Crystals that contain nitrogen compared by band gaps

Calculated values of band gaps are tabulated for 10 crystals that contain nitrogen. The method is vdW-DF2 and the program SIESTA. Structural relaxation had been carried out beforehand with PBEsol. The mean atomic mass column is obtained from the formula, not from the calculations.

| crystal | structure | band gap (eV) | mean atomic mass (u) |
|---|---|---|---|
| Si5GeN8 | Pm | 4.179 | 23.2 |
| Al2GaBN4 | P3m1 | 3.878 | 23.8 |
| LiBeN | P2_1/c | 2.895 | 10.0 |
| ScAl2In3N6 | C2/m | 1.979 | 44.0 |
| ScInN2 | R-3m | 1.928 | 46.9 |
| BeCuN | P2_1/c | 0.824 | 28.9 |
| Si3Pb3N8 | P-6 | 0.244 | 58.4 |
| TiSn2N2O | I4/mmm | 0.000 | 54.9 |
| AlIn3PN3 | Pm | 0.000 | 55.6 |
| LaNiBN | P4/nmm | 0.000 | 55.6 |

Where the mean atomic mass is higher, the band gap is mostly smaller. Compare Si3Pb3N8 with TiSn2N2O: the mean atomic mass is 58.4 u and 54.9 u respectively, so Si3Pb3N8 has the higher mean atomic mass, yet its band gap is larger (0.244 eV against 0.000 eV).